## Table of elastic constant C11 and Young's modulus for crystals of three elements

For 12 crystals of three elements, elastic constant C11 and Young's modulus were computed using GAM in VASP, and the results are collected below.

```
crystal   structure  C11 (GPa)  Young's modulus (GPa)
SrB2C2       I4/mcm      381.2                  223.7
AgPN2         I-42d      287.8                  222.9
TaAl3Ni2     P4/mmm      282.4                  238.0
NbAl3Ni2     P4/mmm      264.2                  233.1
Al2CoNi     Heusler      221.7                  240.7
Al2NiRh     Heusler      199.0                  175.0
Al2NiAg     Heusler      151.0                  132.3
SrIrAs     P6_3/mmc      149.3                   76.8
SrRhAs     P6_3/mmc      120.9                   62.9
SrCa2S3       P-3m1       98.2                   88.0
Mg4Se3S       P-43m       59.9                   51.3
SrCa2Te3      P-3m1       57.0                   49.9
```

Sorting by elastic constant C11 puts the crystals roughly, but not strictly, in order of rising Young's modulus. Compare SrB2C2 with Al2CoNi. The elastic constant C11 of SrB2C2 is 381.2 GPa, that of Al2CoNi 221.7 GPa, and yet the Young's modulus of SrB2C2 (223.7 GPa) is lower than that of Al2CoNi (240.7 GPa). A further exception: AgPN2 has the higher elastic constant C11 (287.8 GPa against 264.2 GPa for NbAl3Ni2), but its Young's modulus (222.9 GPa) is lower than the 233.1 GPa of NbAl3Ni2. Of all entries, SrB2C2 has the highest elastic constant C11 (381.2 GPa) and SrCa2Te3 the lowest (57.0 GPa).